## Table of maximum gap near the Fermi level and distance to the site's neighbours for point defects in crystals that contain magnesium

The table lists the maximum gap near the Fermi level and distance to the site's neighbours of 8 point defects in crystals that contain magnesium, calculated with HSE06 in the unnamed code.

```
crystal     crystal structure                      defect  max. gap near the Fermi level (eV)  mean distance to neighbours (Å)
Mg2PN3                 Cmc2_1                      25% As                               4.783                            1.776
MgHg3Te4                I-42m   P-doped, cell of 32 atoms                               0.783                            2.490
MgBi2O6              P4_2/mnm  As-doped, cell of 36 atoms                               1.185                            1.876
MgPSe3                      –               25% Si, sheet                               3.050                            2.240
Mg2C             antifluorite                     2.5% Se                               1.196                            2.348
Mg2VO3                   Immm   N-doped, cell of 36 atoms                               2.239                            2.084
MgHgTe2                 I-42d                      25% Ag                               1.182                            2.773
MgTiNi2Sb2              I-42d                    12.5% Te                               0.434                            2.828
```

Across the table, a larger maximum gap near the Fermi level generally occurs with a smaller distance to the site's neighbours. The trend does not hold for MgPSe3 with 25% Si and As-doped MgBi2O6, among others: MgPSe3 with 25% Si has the larger maximum gap near the Fermi level of the two (3.050 eV against 1.185 eV) but a larger distance to the site's neighbours (2.240 Å against 1.876 Å). Mg2PN3 with 25% As has the largest maximum gap near the Fermi level (4.783 eV) and MgTiNi2Sb2 with 12.5% Te the smallest maximum gap near the Fermi level (0.434 eV).